In the following table I have gathered the change in volume per atom, distance to the site's neighbours and gap between filled and empty levels of 8 point defects in crystals that contain silicon, which were obtained from r2SCAN calculations carried out in the unnamed plane-wave code.

| crystal | crystal structure | defect | change in volume (%) | mean distance to neighbours (Å) | gap between filled and empty levels (eV) |
|---|---|---|---|---|---|
| SiC | P3m1 | Te-doped, cell of 40 atoms | 2.85 | 2.132 | 0.0 |
| Mg2SiO4 | P-3m1 | 25% Na | 4.28 | 2.265 | 0.0 |
| ZnCu2SiTe4 | I-42m | Ag-doped, cell of 32 atoms | 0.52 | 2.739 | 0.0 |
| Al2SiGeO7 | Cm | 7.14% F | 3.14 | 1.704 | 0.9 |
| ZrSiO4 | I4_1/amd | Bi-doped, cell of 48 atoms | 3.73 | 2.031 | 0.7 |
| Si2GeO6 | C2 | 12.5% Ga | 1.81 | 1.815 | 0.1 |
| ZnSiN2 | R3m | O-doped, cell of 28 atoms | 1.87 | 2.026 | 0.0 |
| SiO2 | rutile | 12.5% Se | 5.96 | 1.962 | 3.4 |

There is a tendency in the table for a larger gap between filled and empty levels to go together with a smaller distance to the site's neighbours, even if not every crystal fits it. One exception can be seen when comparing Bi-doped ZrSiO4 with Si2GeO6 with 12.5% Ga. Although Bi-doped ZrSiO4 has the larger gap between filled and empty levels (0.7 eV against 0.1 eV), its distance to the site's neighbours of 2.031 Å is larger than that of Si2GeO6 with 12.5% Ga, which is 1.815 Å. The mean gap between filled and empty levels of the other crystals is 0.0 eV, while the 5 that contain oxygen reach a mean of 1.0 eV.